Using DD-r2SCANH in VASP, we calculated the band gaps of 8 crystals that contain boron, and the results are collected in the table below. Each structure had first been relaxed with HSE06, a separate method from that used for the calculations themselves. Unlike the other columns, the mean atomic mass was not calculated but simply read off the chemical formula.

| crystal | structure | mean atomic mass (u) | band gap (eV) |
|---|---|---|---|
| B2AsP | P-4m2 | 31.88 | 1.532 |
| B2SbAs | P-4m2 | 54.58 | 1.130 |
| B4SbP3 | I-42m | 32.24 | 1.647 |
| Al3B3SbP2N3 | P31m | 28.26 | 1.461 |
| BN | zinc blende | 12.41 | 6.612 |
| BN | wurtzite | 12.41 | 7.422 |
| GaBN2 | P-4m2 | 27.14 | 4.949 |
| B8SbAsP6 | Amm2 | 29.31 | 1.736 |

As a loose trend, the mean atomic mass is lower in those crystals whose band gap is larger. The comparison of B4SbP3 with Al3B3SbP2N3 goes against the trend. With 1.647 eV to 1.461 eV, B4SbP3 has the larger band gap, but with 32.24 u to 28.26 u, its mean atomic mass is the higher of the two. Those 4 crystals that contain antimony come out at 1.494 eV for the mean band gap, and the remaining crystals at 5.129 eV. For band gap, BN (wurtzite) sits at the upper end of the table with 7.422 eV and B2SbAs at the lower end with 1.130 eV.